Exercise: mean nearest-neighbour distance, formation energy and density of crystals of space group P6_3/mmc

Each row of the table is one of 14 crystals of space group P6_3/mmc. The columns give mean nearest-neighbour distance, formation energy and density, calculated with PET-OMat-S and the program UPET.

| crystal | mean nearest-neighbour distance (Å) | formation energy (eV/atom) | density (g/cm³) |
|---|---|---|---|
| LuOs2 | 2.7569 | -0.40 | 17.4 |
| Cu3Pt2 | 2.5144 | 0.29 | 12.0 |
| Be2Os | 2.2783 | -0.29 | 11.8 |
| ZrRu2 | 2.6976 | -0.37 | 9.8 |
| NiPdGe | 2.5199 | -0.23 | 9.5 |
| CrN | 2.0150 | -0.60 | 6.8 |
| ZrN | 2.1816 | -1.67 | 6.2 |
| Zr2CS | 2.4188 | -1.40 | 6.1 |
| Be2Fe | 2.1785 | -0.29 | 4.8 |
| GaSe | 2.7149 | -0.31 | 4.7 |
| CaZn2 | 2.9296 | -0.28 | 4.6 |
| CsMgBr3 | 2.9420 | -1.80 | 3.8 |
| RbNiCl3 | 2.6335 | -1.35 | 3.2 |
| SrMg3 | 3.3153 | -0.01 | 2.2 |

Plotting the density against the formation energy would give a scattered picture. In this table the two show no clear connection. For Cu3Pt2 the formation energy is 0.29 eV/atom, the highest value in the table. For CsMgBr3 it is -1.80 eV/atom, the lowest value.